**Formation energy and maximum atomic spin moment of crystals that contain tantalum**

Using PBEsol in Quantum ESPRESSO, formation energy and maximum atomic spin moment were calculated for 7 crystals that contain tantalum, and the table gives the results. Only the formula is needed for the mean atomic mass, so this column is not a calculated result.

| crystal | structure | formation energy (eV/atom) | max. spin moment of an atom (μB) | mean atomic mass (u) |
|---|---|---|---|---|
| Ta2Mn2O7 | Fd-3m | −2.2459 | 4.22 | 53.1 |
| TaNbFe2O8 | Imm2 | −2.1268 | 3.77 | 42.8 |
| Ta2NbVO8 | Cmm2 | −2.6894 | 1.67 | 52.8 |
| TaNb2VO8 | Pm | −2.6273 | 1.41 | 45.5 |
| Ta2CrN3 | P-6 | −0.9613 | 1.21 | 76.0 |
| TaVCN | P4/mmm | −0.8687 | 0.31 | 64.5 |
| ScTaFeRu | P4mm | −0.4063 | 0.10 | 95.7 |

The maximum atomic spin moment is largest for Ta2Mn2O7 (4.22 μB) and smallest for ScTaFeRu (0.10 μB). In most cases, the maximum atomic spin moment is smaller where the mean atomic mass is higher. Ta2Mn2O7 runs against this: its mean atomic mass is higher than that of TaNb2VO8 (53.1 u against 45.5 u), yet its maximum atomic spin moment, 4.22 μB, is larger than the 1.41 μB of TaNb2VO8. With a mean atomic mass of 53.1 u and 52.8 u, Ta2Mn2O7 and Ta2NbVO8 are close, but their maximum atomic spin moment differs clearly, 4.22 μB against 1.67 μB. Taking the 4 crystals that contain oxygen as one group, their mean maximum atomic spin moment is 2.77 μB, against 0.54 μB for the rest.

As with any calculation of this kind, there is no indication of whether all these crystals can be made. Some exist only on paper.